### Crystals that contain thallium: densities of states near the Fermi level

Calculated values of densities of states near the Fermi level for 17 crystals that contain thallium follow. Method: PBEsol, program: GPAW 26.7.0. Before the calculations, each structure was relaxed using PBE. The column of mean atomic mass was taken from the formulas, not computed.

```
crystal,mean atomic mass (u),DOS within 0.2 eV of the Fermi level (states/eV per atom)
Cs2TlAuBr6 (Fm-3m),114.7,0.34
Na4Tl3Cd (P-4m2),102.2,0.28
NbTlSn2 (P6_3mc),133.7,0.57
NbTlSi2 (P6_3mc),88.4,0.60
Sc3V3Tl2C2 (P-4m2),72.0,0.59
AlTl3 (P4/mmm),160.0,0.45
In3TlBi3Sb (Amm2),162.2,0.32
Be3TlBi2P (P-6m2),97.2,0.36
TlHF2 (P4/mmm),60.8,0.09
NbTlGe2 (P6_3mc),110.6,0.48
YTlGe (Cmcm),122.0,0.51
GaTlBi2 (P3m1),173.0,0.21
CaTl3 (Cu3Au type),163.3,0.60
Zn3TlPt3Sn (Amm2),138.1,0.28
InTlSeS (P4/mmm),107.6,0.50
MgTl2C2 (P-3m1),91.4,0.38
TlCu2Te2 (I4/mmm),117.3,0.35
```

The mean atomic mass and the density of states near the Fermi level do not follow each other in any clear way here. For the remaining entries the mean density of states near the Fermi level is 0.38 states/eV per atom, against 0.55 states/eV per atom for the 3 that contain niobium. A pair close in mean atomic mass is In3TlBi3Sb and CaTl3 (162.2 u, 163.3 u). Their densities of states near the Fermi level are 0.32 states/eV per atom and 0.60 states/eV per atom. Not all of these crystals need be possible to make. Calculations like these cannot tell, and some of the crystals exist only on paper.